Results for crystals of three elements: maximum zone-centre phonon frequency without LO shift, mean nearest-neighbour distance and minimum optical phonon frequency

This section reports maximum zone-centre phonon frequency without LO shift, mean nearest-neighbour distance and minimum optical phonon frequency of 7 crystals of three elements, computed with LDA in VASP 6.6.1.

<table>
<tr><th>crystal</th><th>structure</th><th>max. phonon at Γ, no LO shift (cm⁻¹)</th><th>mean nearest-neighbour distance (Å)</th><th>min. optical phonon at Γ (cm⁻¹)</th></tr>
<tr><td>AlBN2</td><td>P-6m2</td><td>1257</td><td>1.646</td><td>-71.3</td></tr>
<tr><td>ScIn3O6</td><td>R3</td><td>622</td><td>2.086</td><td>137.1</td></tr>
<tr><td>KNbO3</td><td>P4mm</td><td>569</td><td>2.095</td><td>-92.0</td></tr>
<tr><td>ZnPt5Si</td><td>P4/mmm</td><td>393</td><td>2.515</td><td>62.0</td></tr>
<tr><td>TiAl4Cu</td><td>I4/mmm</td><td>419</td><td>2.599</td><td>23.5</td></tr>
<tr><td>TiZn6W</td><td>P4/mmm</td><td>292</td><td>2.668</td><td>123.6</td></tr>
<tr><td>BaMg2Bi2</td><td>P-3m1</td><td>229</td><td>3.042</td><td>52.1</td></tr>
</table>

In general, the mean nearest-neighbour distance is smaller where the maximum zone-centre phonon frequency without LO shift is higher. The relation is a tendency, not a rule. A counterexample is TiAl4Cu against ZnPt5Si: its maximum zone-centre phonon frequency without LO shift is higher (419 cm⁻¹ against 393 cm⁻¹), but its mean nearest-neighbour distance of 2.599 Å is larger than the 2.515 Å of ZnPt5Si. Of the crystals listed, BaMg2Bi2 has the largest mean nearest-neighbour distance, at 3.042 Å, and AlBN2 the smallest, at 1.646 Å.

In the table below, imaginary phonon frequencies are listed as negative numbers. Any such mode indicates that the structure as given is not stable.